Calculated data: maximum atomic spin moment and substitution energy of 7 silicon-doped crystals that contain arsenic. Method: PBEsol. Program: VASP.

```
crystal   crystal structure                      defect  max. spin moment of an atom (μB)  substitution energy (eV)
CdAs2O6               P-31m  Si-doped, cell of 27 atoms                              0.09                     -2.39
VZn2BAs4                I-4  Si-doped, cell of 32 atoms                              0.31                     -0.90
Ag3AsS3                 R3c  Si-doped, cell of 28 atoms                              0.11                      0.03
Na3AsSe3              P2_13  Si-doped, cell of 28 atoms                              0.19                      0.07
V3As2Se3              P-62m  Si-doped, cell of 24 atoms                              1.00                      0.54
CsFe2As2             I4/mmm  Si-doped, cell of 25 atoms                              1.34                      0.92
Ca4BiAs                I4mm  Si-doped, cell of 30 atoms                              0.01                      1.70
```

Si-doped CsFe2As2 has the largest maximum atomic spin moment in the table, 1.34 μB. Si-doped Ca4BiAs has the smallest maximum atomic spin moment, 0.01 μB. Substitution energy says little about maximum atomic spin moment in this set. No clear pattern shows.

Defect energies are for neutral defects, with atoms exchanged with the pure elements.